Table of lattice parameter b and mean nearest-neighbour distance for crystals of space group Pmna

This table gives calculated lattice parameter b and mean nearest-neighbour distance for 6 crystals of space group Pmna. The method is SevenNet-l3i5, and the program is SevenNet.

```
crystal     b (Å)  mean nearest-neighbour distance (Å)
SnSb       12.050                                3.037
SiGeSn      8.151                                2.490
Sr2ZrHfO6   8.231                                2.184
Sr2ZrSnO6   8.203                                2.183
Sr2ZrRuO6   8.108                                2.143
Sr2ZrTiO6   8.070                                2.127
```

Of all entries, SnSb shows the largest lattice parameter b and Sr2ZrTiO6 the smallest lattice parameter b. The lattice parameter b and the mean nearest-neighbour distance tend to rise together: a larger lattice parameter b usually comes with a larger mean nearest-neighbour distance.

Sr2ZrHfO6 and SiGeSn go against the tendency. With 8.231 Å against 8.151 Å, the lattice parameter b of Sr2ZrHfO6 is larger, while its mean nearest-neighbour distance, 2.184 Å, is smaller than that of SiGeSn, 2.490 Å. Among the 3 crystals that contain tin, the mean lattice parameter b is 9.468 Å. The other crystals give a mean of 8.136 Å.